Calculated longitudinal speed of sound and minimum direct gap of crystals with the wurtzite structure

We report the longitudinal speed of sound and minimum direct gap of 7 crystals with the wurtzite structure, calculated at the AM05 level with SIESTA.

```
crystal,longitudinal speed of sound (km/s),minimum direct gap (eV)
AlN,10.5,4.235
GaN,7.3,1.916
BSb,5.9,1.437
CdS,4.1,1.344
CdTe,3.1,0.775
CdSe,3.6,0.724
InP,4.8,0.688
```

On the whole, the data show a positive tendency, with a higher longitudinal speed of sound mostly found alongside a larger minimum direct gap. Comparing CdTe with InP illustrates a departure from the trend. With a minimum direct gap of 0.775 eV against 0.688 eV, CdTe might be expected to follow the pattern, yet its longitudinal speed of sound of 3.1 km/s is lower than the 4.8 km/s found for InP. For CdS 1.344 eV, CdSe 0.724 eV, CdTe 0.775 eV, where one element moves down its group while the rest of the composition is unchanged, the minimum direct gap rises at some steps and falls at others.